Below you will find 11 crystals of space group P-3m1. Their density, elastic constant C33, transverse speed of sound and Poisson's ratio were computed with PET-OMat-S in UPET 0.3.1.

| crystal | density (g/cm³) | C33 (GPa) | transverse speed of sound (km/s) | Poisson's ratio |
|---|---|---|---|---|
| CuPd3Sn4 | 8.74 | 128 | 1.5 | 0.40 |
| In2CuAuSn4 | 7.56 | 31 | 1.1 | 0.36 |
| Al3NiCu2 | 5.80 | 253 | 2.8 | 0.35 |
| InBi2N3 | 10.16 | 223 | 2.3 | 0.33 |
| Nb4Cr2C3 | 7.31 | 390 | 3.4 | 0.32 |
| Lu2MgC2 | 8.62 | 171 | 2.3 | 0.32 |
| Zr2TaN3 | 9.64 | 363 | 3.4 | 0.31 |
| HfTiN2 | 9.47 | 505 | 3.6 | 0.27 |
| YAl2SiGe | 3.93 | 115 | 3.2 | 0.26 |
| Zr3HfAl4N8 | 6.58 | 669 | 4.8 | 0.23 |
| ZrWMo2N4 | 10.23 | 680 | 4.5 | 0.23 |

If you compare pairs of crystals, the one with the higher elastic constant C33 mostly also has the higher transverse speed of sound. Compare InBi2N3 with YAl2SiGe: InBi2N3 has a higher elastic constant C33 (223 GPa versus 115 GPa), and still its transverse speed of sound of 2.3 km/s is lower than the 3.2 km/s of YAl2SiGe.

Taking only the 3 crystals that contain zirconium, the mean transverse speed of sound comes to 4.2 km/s. The rest of the table gives 2.5 km/s. The highest transverse speed of sound in the table belongs to Zr3HfAl4N8 (4.8 km/s). The lowest transverse speed of sound belongs to In2CuAuSn4 (1.1 km/s).